Listed here are 6 point defects in crystals that contain tin together with their maximum atomic spin moment and maximum gap near the Fermi level, as calculated in VASP at the PBE+D3(BJ) level. All structures used here had previously been relaxed with PBE.

```
crystal,crystal structure,defect,max. spin moment of an atom (μB),max. gap near the Fermi level (eV)
SnS2,–,"As-doped, sheet, cell of 36 atoms",0.204,1.1
CdSnO3,R32,"In-doped, cell of 30 atoms",0.142,0.5
Si2Ge3SnN8,Pm,"Ge vacancy (site 1 of 3), cell of 27 atoms",0.680,1.0
Sn3PbO8,Cmmm,"Sn vacancy (site 2 of 2), cell of 23 atoms",0.595,0.2
ZnCdGeSnO6,R3,"Ge vacancy, cell of 39 atoms",0.448,0.9
La2SnPbO6,R-3,"In-doped, cell of 40 atoms",0.324,1.6
```

The Ge vacancy in Si2Ge3SnN8 has the largest maximum atomic spin moment in the table, at 0.680 μB, while In-doped CdSnO3 has the smallest, at 0.142 μB. In this table there is no clear relation between the maximum gap near the Fermi level and the maximum atomic spin moment.